Table of mean nearest-neighbour distance, in-plane Young's modulus, ionisation energy and minimum direct gap for single layers

This section reports mean nearest-neighbour distance, in-plane Young's modulus, ionisation energy and minimum direct gap of 7 single layers, computed with PBE+D3 in GPAW.

<table>
<tr><th>crystal</th><th>mean nearest-neighbour distance (Å)</th><th>in-plane Young's modulus (N/m)</th><th>ionisation energy (eV)</th><th>minimum direct gap (eV)</th></tr>
<tr><td>AlBN2</td><td>1.540</td><td>148.3</td><td>5.29</td><td>3.32</td></tr>
<tr><td>AlBSb2</td><td>2.263</td><td>56.2</td><td>4.82</td><td>0.97</td></tr>
<tr><td>GaS</td><td>2.363</td><td>78.0</td><td>6.28</td><td>2.55</td></tr>
<tr><td>GaSe</td><td>2.473</td><td>67.4</td><td>5.83</td><td>2.01</td></tr>
<tr><td>GaTe</td><td>2.571</td><td>55.4</td><td>5.30</td><td>1.75</td></tr>
<tr><td>SnI2</td><td>3.206</td><td>15.9</td><td>5.91</td><td>2.46</td></tr>
<tr><td>PbI2</td><td>3.259</td><td>14.0</td><td>6.37</td><td>2.89</td></tr>
</table>

The mean nearest-neighbour distance and the ionisation energy broadly rise together: a larger mean nearest-neighbour distance usually comes with a higher ionisation energy. A counterexample is GaTe against GaS: its mean nearest-neighbour distance is larger (2.571 Å against 2.363 Å), but its ionisation energy of 5.30 eV is lower than the 6.28 eV of GaS. In this table the ionisation energy is highest for PbI2 and lowest for AlBSb2, with values of 6.37 eV and 4.82 eV.